The table below lists the elastic constant C13 and volume per atom of 10 crystals of three elements, calculated with PET-OMat-S in UPET.

| crystal | structure | C13 (GPa) | volume per atom (Å³) |
|---|---|---|---|
| K4CuP2 | R-3m | 8.31 | 34.02 |
| ScAlSb2 | P3m1 | 35.35 | 33.15 |
| ZnPbS2 | R3m | 19.10 | 27.04 |
| RuPbP2 | R3m | 44.66 | 23.19 |
| InAgSe2 | R-3m | 44.43 | 23.03 |
| La2AlAg5 | R-3m | 58.78 | 22.77 |
| ScMn2Sb2 | P-3m1 | 21.30 | 22.59 |
| Al2CuAg2 | R3m | 66.68 | 15.97 |
| PdWGe | P-62m | 163.84 | 15.46 |
| Fe2Ni5Pt | P4/mmm | 86.92 | 11.72 |

No crystal in the table exceeds the elastic constant C13 of PdWGe, which is 163.84 GPa, and none falls below that of K4CuP2, which is 8.31 GPa. As a rule, the crystals whose volume per atom is larger are those whose elastic constant C13 is lower. The tendency is not without exceptions. Not every pair follows the trend, however. RuPbP2 has a larger volume per atom than ScMn2Sb2, with 23.19 Å³ compared with 22.59 Å³, but its elastic constant C13 of 44.66 GPa is higher than the 21.30 GPa of ScMn2Sb2.